Below are change in volume per atom and distance to the site's neighbours for 12 point defects in crystals that contain molybdenum. All numbers come from our own PET-MAD-S 1.6 calculations in UPET 0.3.1.

| crystal | crystal structure | defect | change in volume (%) | mean distance to neighbours (Å) |
|---|---|---|---|---|
| WMoN2 | P6_3/mmc | 25% Sn | 7.614 | 2.66 |
| W3Mo5N8 | P-6m2 | 12.5% P | 4.932 | 2.45 |
| AlMo3C2 | P6_3/mmc | 25% Pb | 2.746 | 3.07 |
| TaMo | Cmmm | 25% Mn | −3.952 | 2.76 |
| BaMoO3 | Cmmm | 16.7% Sc, +2% biaxial strain in the (110) plane | 0.700 | 2.11 |
| MoP2 | Cmc2_1 | Si-doped, cell of 36 atoms | −0.001 | 2.22 |
| Mo5B6 | Cmmm | 20% V | −2.461 | 2.29 |
| MoP | WC type | Au-doped, cell of 36 atoms | 1.371 | 2.55 |
| MoN | P6_3mc | Cl-doped, cell of 32 atoms | 2.864 | 2.40 |
| Mo | bcc | 6.25% Re | −0.392 | 2.73 |
| WMo3C4 | P-6m2 | O-doped, cell of 24 atoms | −0.361 | 2.21 |
| TaMoN2 | P-3m1 | 25% C | 2.116 | 2.20 |

For the change in volume per atom, WMoN2 with 25% Sn leads the table with 7.614 %, and TaMo with 25% Mn comes last with −3.952 %. The change in volume per atom does not follow the distance to the site's neighbours in any clear way here. The 4 crystals that contain nitrogen have a mean change in volume per atom of 4.381 %. The others average −0.294 %.